Computed values of outward shift of the neighbours, maximum shift of a host atom and defect formation energy for point defects in crystals that contain silicon

In the following table I have gathered the outward shift of the neighbours, maximum shift of a host atom and defect formation energy of 6 point defects in crystals that contain silicon, which were obtained from PET-OMat-S calculations carried out in UPET.

| crystal | crystal structure | defect | mean outward shift of neighbours (Å) | max. shift of a host atom (Å) | defect formation energy (eV) |
|---|---|---|---|---|---|
| MgSiN2 | I-42d | Mg-on-Si antisite, cell of 32 atoms | 0.3 | 0.274 | 5.70 |
| MoSiGe | I4mm | Si-on-Mo antisite, cell of 27 atoms | 0.0 | 0.072 | 4.12 |
| HfPtSi | Pnma | Si vacancy, cell of 23 atoms | -0.1 | 0.112 | 2.37 |
| SiGe13 | R3m | Ge vacancy (site 4 of 13), cell of 41 atoms | -0.3 | 0.289 | 2.44 |
| Si5Ge | I-4m2 | Si vacancy (site 2 of 3), cell of 29 atoms | -0.3 | 0.326 | 3.65 |
| Si3C | R3m | Si vacancy (next to 4 Si), cell of 27 atoms | -0.3 | 0.461 | -0.36 |

- There is a tendency in the table for a larger maximum shift of a host atom to go together with a smaller outward shift of the neighbours, even if not every crystal fits it.
- Not all crystals fit this pattern, as the case of the Mg-on-Si antisite in MgSiN2 and the Si-on-Mo antisite in MoSiGe shows: the maximum shift of a host atom of the Mg-on-Si antisite in MgSiN2 is larger (0.274 Å against 0.072 Å), while its outward shift of the neighbours is larger (0.3 Å against 0.0 Å).
- The maximum shift of a host atom ranges from 0.072 Å for the Si-on-Mo antisite in MoSiGe, which has the smallest maximum shift of a host atom, up to 0.461 Å for the Si vacancy in Si3C, which has the largest maximum shift of a host atom.

Here the defects are neutral, with energies calculated for the exchange of atoms with the pure elements.